Here you will find calculated values of the volume per atom and Fermi velocity for 13 crystals that contain tungsten. The calculations were done with r2SCAN+SOC in the unnamed plane-wave code. The mean atomic mass in the table is not a result of the calculations. It follows directly from the chemical formula.

```
crystal    structure  mean atomic mass (u)  volume per atom (Å³)  mean Fermi velocity (×10⁵ m/s)
WN           WC type                 98.92                10.182                            6.73
TiCuIrW         P4mm                121.87                14.493                            2.64
W3Mo            Cmmm                161.87                15.855                            7.47
WN       zinc blende                 98.92                12.472                            4.23
PtRu2W       Heusler                145.26                14.700                            3.71
InRu2W       Heusler                125.20                15.499                            1.84
WN         rock salt                 98.92                10.175                            7.62
AlRu2W       Heusler                103.24                14.113                            2.27
TiCuRuW         P4mm                 99.08                14.317                            3.87
VW3             Cmmm                150.62                15.274                            5.74
TiCuPtW         P4mm                122.58                14.771                            2.23
W2C        CdI2 type                126.56                12.470                            6.84
NbW             Cmmm                138.37                16.773                            7.15
```

Of all crystals in the table, NbW has the largest volume per atom (16.773 Å³) and WN (rock salt) the smallest (10.175 Å³). There is a tendency, with some exceptions, for the volume per atom to be larger in crystals where the mean atomic mass is higher. Compare PtRu2W with InRu2W. Although PtRu2W has the higher mean atomic mass (145.26 u, against 125.20 u for InRu2W), its volume per atom of 14.700 Å³ is smaller than the 15.499 Å³ of InRu2W. WN (rock salt) and TiCuRuW are a useful pair to compare. Their mean atomic mass is nearly equal, 98.92 u and 99.08 u, while the volume per atom differs clearly, 10.175 Å³ and 14.317 Å³. Averaged over the 3 crystals that contain nitrogen, the volume per atom is 10.943 Å³. For the remaining crystals the mean is 14.826 Å³.